Band gaps of crystals of space group P2_1/c

The following table contains band gaps for 10 crystals of space group P2_1/c. The values were calculated with VASP 6.6.1 at the LAK level. The geometries used here had been relaxed with r2SCAN. Mean atomic masses are obtained from the formulas alone and were not calculated.

| crystal | band gap (eV) | mean atomic mass (u) |
|---|---|---|
| PdPtAs4 | 0.0 | 100.2 |
| Sr2TaBiO6 | 0.0 | 66.1 |
| Ba2TaBiO6 | 0.0 | 76.1 |
| Ca2TaBiO6 | 0.5 | 56.6 |
| IrSnSe | 0.7 | 130.0 |
| NbAlO4 | 2.1 | 30.6 |
| SnSiO4 | 3.0 | 35.1 |
| ZrSiO4 | 3.2 | 30.6 |
| Sr2TaInO6 | 5.0 | 56.7 |
| LiBO2 | 6.3 | 12.4 |

The mean band gap amounts to 0.2 eV among the 3 crystals that contain bismuth and to 2.9 eV among the rest. Crystals with a larger band gap tend to have a lower mean atomic mass.

This tendency is not followed by IrSnSe and Sr2TaBiO6. Although IrSnSe has the larger band gap (0.7 eV against 0.0 eV), its mean atomic mass is higher (130.0 u against 66.1 u). Also inconsistent with the tendency are the values for Sr2TaInO6 and NbAlO4. The mean atomic mass of Sr2TaInO6 is higher (56.7 u against 30.6 u), even though Sr2TaInO6 has the larger band gap (5.0 eV against 2.1 eV).